## A comparison of minimum direct gap, formation energy and effective hole mass among crystals that contain tantalum

This screening covered 7 crystals that contain tantalum. Their minimum direct gap, formation energy and effective hole mass were computed with r2SCAN in VASP 6.6.1 and are collected in the table.

```
crystal    structure  minimum direct gap (eV)  formation energy (eV/atom)  hole mass (mₑ)
TaAlO4         P-4m2                    3.454                      -3.014           1.020
TaNbAl2O8         C2                    3.389                      -3.134           1.053
Li2TaNbO6       P4/m                    2.850                      -2.807           1.712
Sr2TaBiO6        R-3                    2.786                      -2.787           0.472
SrTaNO2         P4mm                    1.785                      -2.664           0.510
LaTaSn2O6      Fm-3m                    1.597                      -2.219           0.472
TaAgN2          R-3m                    1.477                      -0.647           0.346
```

TaAgN2 has the highest formation energy in the set, at -0.647 eV/atom, while the lowest formation energy belongs to TaNbAl2O8, at -3.134 eV/atom. In this set, a higher formation energy generally comes with a smaller minimum direct gap, although the relation is not strict. Compare TaAlO4 and TaNbAl2O8. The formation energy of TaAlO4 (-3.014 eV/atom) is higher than that of TaNbAl2O8 (-3.134 eV/atom), but the minimum direct gap of TaAlO4 (3.454 eV) is larger than that of TaNbAl2O8 (3.389 eV).

Calculations of this kind do not show whether all of these crystals can be made, and some of them exist only on paper.